**The work function and density of states near the Fermi level of films with (11-20) faces from calculation**

Table 1 lists the work function and density of states near the Fermi level of 11 films with (11-20) faces. I calculated all values with LDA in SIESTA. Before these calculations, I had relaxed all structures with PBEsol.

| crystal | crystal structure | film | work function (eV) | DOS within 0.2 eV of the Fermi level (states/eV per atom) |
|---|---|---|---|---|
| IrRu(11-20) | R-3m | 5.4 Å | 4.906 | 1.2 |
| NiPtRu2(11-20) | P3m1 | 5.4 Å | 4.733 | 1.5 |
| In2NiCu2Au(11-20) | P3m1 | 6.6 Å | 4.726 | 0.4 |
| WSiC2(11-20) | P3m1 | 4.6 Å | 4.625 | 0.4 |
| CoRh(11-20) | WC type | 7.9 Å | 4.450 | 1.8 |
| CoAg(11-20) | WC type | 5.3 Å | 4.392 | 1.1 |
| HfTaN2(11-20) | P-6m2 | 7.5 Å | 3.862 | 0.6 |
| MgBi(11-20) | WC type | 9.1 Å | 3.679 | 0.3 |
| ZrMoN2(11-20) | P-6m2 | 5.9 Å | 3.517 | 0.7 |
| ZrWC2(11-20) | P-6m2 | 6.2 Å | 3.474 | 0.6 |
| TiCu(11-20) | WC type | 7.9 Å | 3.041 | 1.2 |

- In this set, the density of states near the Fermi level is highest for CoRh(11-20) and lowest for MgBi(11-20), at 1.8 states/eV per atom and 0.3 states/eV per atom respectively.
- Across this set, the density of states near the Fermi level does not follow the work function in any clear way.
- I find a clear difference in density of states near the Fermi level between CoRh(11-20) and CoAg(11-20), 1.8 states/eV per atom against 1.1 states/eV per atom, even though their work functions are close at 4.450 eV and 4.392 eV.